# Effective hole masses of crystals that contain oxygen

To get a feel for how such data can be read, we start from a table of 16 crystals that contain oxygen. Their effective hole masses were calculated with AM05 in VASP. For these calculations we started from crystal structures that had been relaxed with PBE. The mean atomic mass in the table is not a result of the calculations. It follows directly from the chemical formula.

```
crystal	structure	mean atomic mass (u)	hole mass (mₑ)
LuYAl2O6	P4/mmm	41.4	0.74
Sr3ZrSn2O9	P-3m1	49.0	1.15
LuYAl2O6	Imm2	41.4	0.99
ZnCdSn2O6	R3	51.1	2.54
LiNbO3	R3c	29.6	1.91
Zr2Sn3O10	Cmmm	46.6	1.82
TaSbO5	Pm	54.7	1.99
YScAl2O6	Imm2	28.4	1.16
LuYAl2O6	P-3m1	41.4	1.23
ZrGe3Sn2O9	P-3m1	46.0	1.79
LaY2ScO6	R3	45.8	1.67
Li4AlGa2InO8	C2	27.3	1.80
LiTa2HO6	R3	46.6	1.90
SiGe2SnO8	P-1	35.0	1.37
BaCuAgO2	C2/c	68.1	0.88
SiSn3O8	Pmmm	42.7	1.82
```

Of all the crystals listed, ZnCdSn2O6 has the largest effective hole mass (2.54 mₑ) and LuYAl2O6 (P4/mmm) the smallest (0.74 mₑ). If we compare the mean atomic mass with the effective hole mass, no clear pattern appears in these data. The mean effective hole mass is 0.99 mₑ for the 3 crystals that contain lutetium and 1.68 mₑ for the crystals that remain.